### Crystals of four elements and their maximum atomic spin moment, band gap on the k-point mesh, formation energy and volume per atom

Below are 10 crystals of four elements. Their maximum atomic spin moment, band gap on the k-point mesh, formation energy and volume per atom were calculated with PBE+U. The program was VASP. Gaps under 0.1 eV are given as zero.

| crystal | structure | max. spin moment of an atom (μB) | gap on the k-point mesh (eV) | formation energy (eV/atom) | volume per atom (Å³) |
|---|---|---|---|---|---|
| EuSiPbO4 | P2_12_12_1 | 6.73 | 1.4 | −2.850 | 15.2 |
| RbVS2O8 | C2/m | 1.88 | 2.0 | −2.173 | 16.2 |
| Na2MnP2O7 | Imma | 4.62 | 2.9 | −2.559 | 15.8 |
| Li4Ti5Fe3O16 | Cm | 4.27 | 1.6 | −2.804 | 10.6 |
| Rb2ZnNi2O4 | C2/c | 1.77 | 1.7 | −1.323 | 16.1 |
| Na4VBiO6 | C2/c | 1.79 | 0.6 | −1.942 | 12.7 |
| BaCr2P2O8 | P1 | 3.75 | 3.0 | −2.771 | 15.3 |
| FeNi2As2O9 | P1 | 4.24 | 0.6 | −1.428 | 14.2 |
| CrNi3Ag4O8 | R-3m | 2.88 | 0.0 | −0.939 | 11.2 |
| CsVS2O6 | Cc | 1.90 | 1.8 | −2.029 | 17.6 |

As a rule, a larger maximum atomic spin moment goes with a lower formation energy in this table. The tendency does not hold for FeNi2As2O9 and RbVS2O8. The maximum atomic spin moment of FeNi2As2O9 is 4.24 μB, that of RbVS2O8 is 1.88 μB. The formation energy of FeNi2As2O9 is −1.428 eV/atom, that of RbVS2O8 is −2.173 eV/atom, so it is higher for FeNi2As2O9. CrNi3Ag4O8 has the highest formation energy, with −0.939 eV/atom. EuSiPbO4 has the lowest, with −2.850 eV/atom.